## Computed volume per atom and density of selected crystals of space group Cmcm that contain oxygen

MACE calculations at the MACE-MPA-0 level gave the volume per atom and density of 13 crystals of space group Cmcm that contain oxygen shown in the table. Unlike the other columns, the mean atomic mass is not calculated but taken from the formula.

| crystal | volume per atom (Å³) | mean atomic mass (u) | density (g/cm³) |
|---|---|---|---|
| SrBeO2 | 11.466 | 32.2 | 4.66 |
| BaCaTi2O6 | 12.411 | 36.9 | 4.94 |
| SnSbClO2 | 18.488 | 61.6 | 5.53 |
| BaCaSO | 23.810 | 56.4 | 3.93 |
| Li4PbO4 | 11.500 | 33.2 | 4.80 |
| SrMgO2 | 14.366 | 36.0 | 4.16 |
| MgTi2O4 | 10.093 | 26.3 | 4.33 |
| LaGdCuO4 | 13.825 | 60.5 | 7.27 |
| Na2SnO3 | 15.387 | 35.4 | 3.83 |
| Lu3TaO7 | 12.672 | 74.4 | 9.74 |
| TiFe2O5 | 11.935 | 29.9 | 4.17 |
| Y2TiO5 | 14.932 | 38.2 | 4.25 |
| SrRuO3 | 12.524 | 47.3 | 6.28 |

Crystals with a larger volume per atom mostly also have a higher mean atomic mass. Na2SnO3 has a larger volume per atom than Lu3TaO7 (15.387 Å³ against 12.672 Å³), but its mean atomic mass is lower (35.4 u against 74.4 u). Although Lu3TaO7 and SrRuO3 are close in volume per atom, at 12.672 Å³ and 12.524 Å³, their mean atomic mass values of 74.4 u and 47.3 u are clearly different.